A computational survey of maximum atomic spin moment and volume per atom in crystals of three elements

This table collects PBE results for the maximum atomic spin moment and volume per atom of 10 crystals of three elements. I performed the calculations with VASP.

```
crystal,structure,max. spin moment of an atom (μB),volume per atom (Å³)
V2Cr3Si3,Ibam,0.0,12.27
Lu4Ni13C4,Cmmm,0.0,12.54
NbNiGe,Pnma,0.0,14.46
Mn2MoP12,C2/c,0.0,14.55
Ta2FeTc3,P6_3/mmc,1.6,15.29
YNi2Ge,Pnma,0.0,15.95
CaFeP,P-6m2,1.8,18.40
SrFe4Sb12,Im-3,0.6,23.04
NaMnSb,P4/nmm,3.7,24.40
Ca5Cr2Sb6,Pbam,3.2,29.33
```

- The mean maximum atomic spin moment is 2.5 μB for the 3 crystals that contain antimony and 0.5 μB for those that do not.
- Crystals with a larger maximum atomic spin moment tend to have a larger volume per atom as well.
- Compare Ta2FeTc3 and YNi2Ge. The maximum atomic spin moment of Ta2FeTc3 is larger (1.6 μB against 0.0 μB), but its volume per atom is smaller (15.29 Å³ against 15.95 Å³), contrary to the tendency.